Minimum direct gaps across crystals of four elements

For 16 crystals of four elements, minimum direct gaps were calculated with PBE using Quantum ESPRESSO. The results are tabulated below. The mean atomic mass column follows directly from each formula and was not calculated.

```
crystal,mean atomic mass (u),minimum direct gap (eV)
KLiH2O2 (Amm2),13.3,3.106
Li2TiMoO6 (Pmm2),25.4,1.796
YAl4GaN6 (Cm),29.2,2.900
Sc2Al3InN6 (Amm2),30.8,0.938
K2LiScCl6 (Fm-3m),34.3,3.758
Y2ScAlO6 (Fm-3m),34.6,2.603
CaLaAlO4 (I4mm),38.6,3.449
Sr2TiGeO6 (Fm-3m),39.2,2.746
CsLiMoO4 (I-4),42.8,4.543
Li2Nb2PbO7 (I4/mmm),43.2,2.226
WMo2TeO12 (I4mm),43.5,1.123
Na2TiPbO4 (I-4m2),45.6,1.311
Lu2AlGa2N5 (I4mm),58.6,0.671
GaPb2SbO6 (P4/mmm),70.2,0.627
Rb6IClO2 (P4/mmm),70.7,0.509
GaTlTeSe (P4/mbm),120.2,0.659
```

A larger minimum direct gap generally goes with a lower mean atomic mass in this set. An exception: the minimum direct gap of CsLiMoO4 is larger than that of Li2TiMoO6 (4.543 eV against 1.796 eV), whereas its mean atomic mass is higher (42.8 u against 25.4 u). The minimum direct gap of Lu2AlGa2N5 (0.671 eV) is close to that of GaTlTeSe (0.659 eV), yet their mean atomic mass differs clearly, 58.6 u against 120.2 u. Not all of these crystals are necessarily possible to make. Calculations like these do not decide this, and some exist only on paper.